For 15 crystals that contain antimony, the effective hole mass, effective electron mass and formation energy given below were calculated with PBEsol using VASP. Unlike the other columns, the mean atomic mass derives from the formula rather than from the calculations.

\begin{tabular}{lrrrrr}
\hline
crystal & structure & hole mass (mₑ) & electron mass (mₑ) & formation energy (eV/atom) & mean atomic mass (u) \\
\hline
Ba2BiSbO6 & R-3 & 0.9 & 0.37 & -2.142 & 70.14 \\
Na2NbSbO6 & P4/mmm & 1.5 & 0.26 & -2.097 & 35.66 \\
SrCaSb4O12 & P-31m & 3.4 & 0.40 & -2.013 & 44.82 \\
Nb4Fe4SbAs3 & P-43m & 0.9 & 0.29 & -0.529 & 78.46 \\
Al2Ga4SbAs3P2 & Cm & 0.2 & 0.12 & -0.306 & 61.78 \\
Cu2BiSbS4 & Pmn2\_1 & 2.8 & 0.58 & -0.306 & 73.26 \\
Al3Ga2SbAs4 & I-4m2 & 0.2 & 0.08 & -0.297 & 64.18 \\
Al3In3SbAs2P3 & Cm & 0.2 & 0.10 & -0.275 & 65.83 \\
Al2GaIn2SbAs4 & Cm & 0.1 & 0.03 & -0.244 & 77.48 \\
Al2In2SbAs3 & Fmm2 & 0.1 & 0.05 & -0.236 & 78.77 \\
Al3Sb2As & Imm2 & 0.2 & 0.35 & -0.199 & 66.56 \\
Al2GaSb3 & Imm2 & 0.1 & 0.15 & -0.110 & 81.49 \\
Al5In2Sb7 & I-4m2 & 0.1 & 0.06 & -0.092 & 86.92 \\
Al2GaInSb4 & P1 & 0.1 & 0.04 & -0.090 & 90.69 \\
Al2GaIn2Sb5 & Cm & 0.1 & 0.03 & -0.089 & 96.21 \\
\hline
\end{tabular}

On the whole, the effective hole mass falls as the formation energy rises, though the trend admits exceptions. Take Cu2BiSbS4 and Ba2BiSbO6. The formation energy of Cu2BiSbS4 is higher, -0.306 eV/atom against -2.142 eV/atom, but its effective hole mass, 2.8 mₑ, is larger than that of Ba2BiSbO6, 0.9 mₑ.